**Volume per atom, maximum atomic spin moment and formation energy for crystals of four elements**

This table gives the volume per atom, maximum atomic spin moment and formation energy of 8 crystals of four elements. The values come from PBE+U calculations run in VASP 6.6.1. The column with the mean atomic mass comes from the formula alone.

| crystal | volume per atom (Å³) | max. spin moment of an atom (μB) | formation energy (eV/atom) | mean atomic mass (u) |
|---|---|---|---|---|
| Mn2Zn2CrO8 (Pmn2_1) | 10.7 | 3.2 | −1.880 | 32.4 |
| LiNi3O2F6 (P2_1/c) | 10.7 | 1.9 | −1.896 | 27.4 |
| Cs2Fe2Si2O7 (P-31m) | 13.6 | 3.8 | −2.257 | 42.0 |
| RbVWO6 (Ima2) | 14.9 | 0.0 | −2.322 | 46.2 |
| VCrO2F4 (P3_1) | 12.6 | 2.2 | −2.620 | 26.4 |
| Cs2Mn3CoF12 (R-3m) | 17.0 | 4.4 | −2.860 | 39.9 |
| NaLaCo2F8 (I422) | 13.9 | 2.8 | −3.133 | 36.0 |
| SrLa2MnO5 (I4/mcm) | 15.6 | 4.4 | −3.189 | 55.6 |

In most cases, the crystal with the larger volume per atom has the lower formation energy. Some pairs break this pattern. Cs2Fe2Si2O7 and VCrO2F4 go against this tendency. Cs2Fe2Si2O7 has the larger volume per atom of the two (13.6 Å³ against 12.6 Å³). Yet its formation energy is higher (−2.257 eV/atom against −2.620 eV/atom). The formation energy ranges from −3.189 eV/atom for SrLa2MnO5 to −1.880 eV/atom for Mn2Zn2CrO8.